The table lists the outward shift of the neighbours, maximum shift of a host atom and defect formation energy of 20 point defects in crystals that contain sulfur, as calculated with PBE+D3(BJ) in the unnamed code.

```
crystal     crystal structure                                                      defect  mean outward shift of neighbours (Å)  max. shift of a host atom (Å)  defect formation energy (eV)
TaMoS4                  P-6m2                         Ta-on-Mo antisite, cell of 24 atoms                                   0.0                          0.028                        -0.570
Bi4Te3S3                 C2/m            S-on-Te antisite (3-fold site), cell of 30 atoms                                  -0.1                          0.136                        -0.257
Sn2TeSeS2                P3m1            Se-on-S antisite (site 1 of 4), cell of 36 atoms                                   0.0                          0.065                         0.205
TaMoSeS3                 P3m1                         Mo-on-Ta antisite, cell of 24 atoms                                   0.0                          0.031                         0.500
TaW3Te2S6                P3m1                  Te vacancy (next to 3 W), cell of 35 atoms                                  -0.1                          0.098                         1.536
PtTeS                   P-3m1            S-on-Pt antisite (next to 6 S), cell of 24 atoms                                   0.2                          0.403                         1.607
Pd2Te2SeS                P3m1                 Pd vacancy (next to 6 Te), cell of 35 atoms                                  -0.1                          0.352                         1.668
TiSn3Se4S4               P3m1                  Se vacancy (site 3 of 4), cell of 47 atoms                                   0.3                          0.284                         2.038
Al2SeS                  P-6m2  S-on-Al antisite (next to 1 Al and 3 Se), cell of 72 atoms                                   0.0                          0.559                         2.125
Ta3NbSeS7                P3m1                   S vacancy (site 7 of 7), cell of 35 atoms                                   0.2                          0.493                         2.692
VMo3SeS7                   Cm                   S vacancy (site 4 of 7), cell of 23 atoms                                   0.0                          0.053                         3.369
TiPtS4                  P-3m1                         Pt-on-Ti antisite, cell of 24 atoms                                   0.0                          0.206                         3.404
VMoTeS3                  P3m1                          S-on-Mo antisite, cell of 24 atoms                                   0.1                          0.115                         3.902
TiTaMo2S8                Pmm2            S-on-Mo antisite (site 1 of 2), cell of 24 atoms                                   0.1                          0.192                         4.037
Hf4TiSe8S2               P3m1            S-on-Hf antisite (site 1 of 4), cell of 45 atoms                                  -0.1                          0.121                         5.205
TiNbS4                  P-6m2                                Ti vacancy, cell of 23 atoms                                  -0.4                          0.441                         5.806
TaWS4                   P-3m1                           S-on-W antisite, cell of 48 atoms                                   0.1                          0.122                         5.912
W4SeS7                   P3m1                   W vacancy (site 4 of 4), cell of 47 atoms                                   0.0                          0.079                         6.359
W3MoS8                   Imm2                   W vacancy (site 1 of 2), cell of 23 atoms                                   0.0                          0.045                         6.673
W3MoSeS7                 P3m1                                Mo vacancy, cell of 47 atoms                                   0.0                          0.036                         6.846
```

Of all entries, the defect formation energy is highest for the Mo vacancy in W3MoSeS7 (6.846 eV) and lowest for the Ta-on-Mo antisite in TaMoS4 (-0.570 eV). No systematic connection is found between the defect formation energy and the outward shift of the neighbours of the crystals listed. A close match in the defect formation energy is found between the Ti vacancy in TiNbS4 and the S-on-W antisite in TaWS4 (5.806 eV and 5.912 eV). Their outward shifts of the neighbours, -0.4 Å and 0.1 Å, are clearly apart. Averaged over the 5 crystals that contain tungsten, the defect formation energy is 5.465 eV. For the other crystals the average is 2.382 eV. For the defect energies, neutral defects and exchange of atoms with the pure elements are assumed.